For 6 crystals with the cubic Laves structure, the degree of spin polarisation near the Fermi level, net spin moment per atom and density of states near the Fermi level were calculated with LDA using FLEUR. The results are tabulated below. The crystal structures had been relaxed with PBEsol before these calculations.

| crystal | degree of spin polarisation (%) | net moment per atom (μB) | DOS within 0.2 eV of the Fermi level (states/eV per atom) |
|---|---|---|---|
| SrCo2 | 66 | 0.735 | 1.68 |
| ThFe2 | 46 | 0.807 | 1.59 |
| GdMn2 | 30 | 0.237 | 1.76 |
| ZrFe2 | 17 | 0.792 | 1.36 |
| LuFe2 | 14 | 0.861 | 0.88 |
| HfFe2 | 9 | 0.842 | 1.30 |

The table showed a tendency for the density of states near the Fermi level to be lower in crystals whose net spin moment per atom was larger. Against this tendency, the density of states near the Fermi level of ThFe2 (1.59 states/eV per atom) was higher than that of ZrFe2 (1.36 states/eV per atom), even though ThFe2 had the larger net spin moment per atom (0.807 μB against 0.792 μB). At the top of the range for net spin moment per atom stood LuFe2 with 0.861 μB, and at the bottom stood GdMn2 with 0.237 μB.